# On the effective electron mass, effective hole mass and minimum direct gap of crystals that contain selenium

Using VASP 6.6.1 with PBE, we computed effective electron mass, effective hole mass and minimum direct gap for 7 crystals that contain selenium. The values follow. Relaxation of the structures was done earlier with PBE+D3(BJ). The mean atomic mass is taken from the formula rather than computed.

| crystal | structure | electron mass (mₑ) | hole mass (mₑ) | mean atomic mass (u) | minimum direct gap (eV) |
|---|---|---|---|---|---|
| WMo3Se5S3 | P3m1 | 0.619 | 1.1 | 80.23 | 0.47 |
| WMoSe2S2 | P-6m2 | 0.634 | 0.7 | 83.64 | 0.71 |
| ZnPbSe2 | R3m | 0.172 | 0.4 | 107.63 | 0.76 |
| Sn3Se5S | P3m1 | 0.275 | 0.6 | 87.01 | 0.80 |
| GaInSe2 | C2/m | 0.188 | 0.3 | 85.62 | 0.84 |
| Mo4Se7S | P3m1 | 0.597 | 1.1 | 80.72 | 1.02 |
| Ga4SeS3 | P3m1 | 0.175 | 0.4 | 56.76 | 1.32 |

Values of effective electron mass run from 0.172 mₑ (ZnPbSe2) up to 0.634 mₑ (WMoSe2S2). Crystals whose effective hole mass is larger tend to have a larger effective electron mass as well.

This does not hold for ZnPbSe2 and GaInSe2. Although ZnPbSe2 has the larger effective hole mass (0.4 mₑ against 0.3 mₑ), its effective electron mass of 0.172 mₑ is smaller than the 0.188 mₑ of GaInSe2. Crystals that contain molybdenum (3 in all) average 0.617 mₑ in effective electron mass, against 0.203 mₑ for the remaining ones.